Crystals of three elements, calculated mean nearest-neighbour distance and density

For 8 crystals of three elements, the mean nearest-neighbour distance and density were calculated with MACE-MPA-0, using MACE 0.3.16. The values are given in the table below. The values of the mean atomic mass follow directly from the chemical formula and are not calculated results.

\begin{tabular}{lrrrr}
\hline
crystal & structure & mean nearest-neighbour distance (Å) & mean atomic mass (u) & density (g/cm³) \\
\hline
TaNb6N7 & P-6m2 & 2.2285 & 60 & 9.092 \\
Nd2MgCu2 & P4/mbm & 2.8773 & 88 & 6.223 \\
AlInO3 & Imma & 1.9578 & 38 & 6.125 \\
LiBiF6 & R-3 & 2.0506 & 41 & 4.447 \\
HfSi5N8 & Pm & 1.7553 & 31 & 4.440 \\
Ti3VSi8 & Pmm2 & 2.4805 & 35 & 4.169 \\
Al2CO & P-6m2 & 2.0140 & 20 & 3.107 \\
KAsF6 & R-3 & 1.9301 & 29 & 2.960 \\
\hline
\end{tabular}

The largest mean nearest-neighbour distance in the table is found for Nd2MgCu2 (2.8773 Å), the smallest for HfSi5N8 (1.7553 Å). For most entries, a higher mean atomic mass is accompanied by a larger mean nearest-neighbour distance. This does not hold for LiBiF6 and Ti3VSi8. The mean atomic mass of LiBiF6 is higher (41 u against 35 u), but its mean nearest-neighbour distance is smaller (2.0506 Å against 2.4805 Å). Another deviation is observed for HfSi5N8 relative to Al2CO. The mean atomic mass of HfSi5N8 is higher (31 u versus 20 u), whereas the mean nearest-neighbour distance of HfSi5N8, at 1.7553 Å, is smaller than that of Al2CO, at 2.0140 Å.